**A table of Drude plasma energy, mean nearest-neighbour distance and product of resistivity and mean free path for crystals that contain zirconium**

We look at 7 crystals that contain zirconium in this table. The columns hold the Drude plasma energy, mean nearest-neighbour distance and product of resistivity and mean free path. Every value was calculated with the unnamed plane-wave code using r2SCAN.

```
crystal   structure  Drude plasma energy (eV)  mean nearest-neighbour distance (Å)  resistivity × mean free path (×10⁻¹⁶ Ω m²)
ZrTi2C3        Immm                       3.5                                2.195                                        26.5
LaZrN2         R-3m                       5.4                                2.377                                        13.6
ZrSi2          Fddd                       5.6                                2.653                                        13.0
Zr2Hf2C      P4/mmm                       3.6                                2.471                                        12.4
ZrTiSi4        F222                       5.4                                2.595                                        12.4
ZrAl3    Cu3Au type                       6.8                                2.888                                         9.7
ZrIr3    Cu3Au type                       6.3                                2.796                                         8.4
```

In this set, ZrAl3 has the largest mean nearest-neighbour distance: 2.888 Å. ZrTi2C3 lies at the other end, with 2.195 Å. Now compare mean nearest-neighbour distance and Drude plasma energy. Crystals with a larger mean nearest-neighbour distance mostly have a higher Drude plasma energy as well. This is a tendency, not a strict rule. The trend does not hold for every pair. Compare Zr2Hf2C with LaZrN2. The mean nearest-neighbour distance of Zr2Hf2C is 2.471 Å, that of LaZrN2 is 2.377 Å. But the Drude plasma energy of Zr2Hf2C is lower, at 3.6 eV against 5.4 eV.